The table lists the density of states near the Fermi level, distance to the site's neighbours and change in volume per atom of 14 gold-doped crystals, calculated with r2SCAN in the unnamed plane-wave code.

\begin{tabular}{lrrrrr}
\hline
crystal & crystal structure & defect & DOS within 0.4 eV of the Fermi level (states/eV per atom) & mean distance to neighbours (Å) & change in volume (\%) \\
\hline
LaPd2As2 & I4/mmm & Au-doped, cell of 25 atoms & 0.32 & 2.64 & 1.11 \\
Nb3Ir & Pm-3n & Au-doped, cell of 32 atoms & 0.72 & 2.92 & 0.48 \\
FeNiPt2 & P4/mmm & Au-doped, cell of 32 atoms & 0.65 & 2.75 & 1.71 \\
AlPt3 & P4/mbm & Au-doped, cell of 32 atoms & 0.48 & 2.85 & 0.45 \\
AlPt & P2\_13 & Au-doped, cell of 64 atoms & 0.15 & 2.67 & 0.28 \\
Ta2Si & I4/mcm & Au-doped, cell of 24 atoms & 0.55 & 2.68 & 1.78 \\
LaScPd6 & P4/mmm & Au-doped, cell of 32 atoms & 0.32 & 2.86 & 0.36 \\
SrCu2O3 & Cmmm & Au-doped, cell of 36 atoms & 0.29 & 2.03 & 1.52 \\
Cu3Pt & Cu3Au type & Au-doped, cell of 32 atoms & 0.38 & 2.63 & 0.50 \\
Th3Tl5 & Cmcm & Au-doped, cell of 32 atoms & 0.56 & 3.25 & -0.82 \\
AlCu3Pt4 & I4/mmm & Au-doped, cell of 32 atoms & 0.38 & 2.72 & 0.52 \\
SrCuO2 & P4/mmm & Au-doped, cell of 32 atoms & 0.17 & 2.05 & 1.81 \\
SrGa2NiPt & P4/nmm & Au-doped, cell of 30 atoms & 0.50 & 2.58 & 1.67 \\
Ti & hcp & Au-doped, cell of 36 atoms & 1.15 & 2.90 & -0.29 \\
\hline
\end{tabular}

In most cases, the density of states near the Fermi level is higher where the distance to the site's neighbours is larger. One case against the trend: for Au-doped LaScPd6 the distance to the site's neighbours is 2.86 Å and the density of states near the Fermi level is 0.32 states/eV per atom, for Au-doped SrGa2NiPt the distance to the site's neighbours is 2.58 Å and the density of states near the Fermi level is 0.50 states/eV per atom. The larger distance to the site's neighbours here comes with the lower density of states near the Fermi level. Similar distance to the site's neighbours, different density of states near the Fermi level: Au-doped AlPt with 2.67 Å and 0.15 states/eV per atom, Au-doped Ta2Si with 2.68 Å and 0.55 states/eV per atom.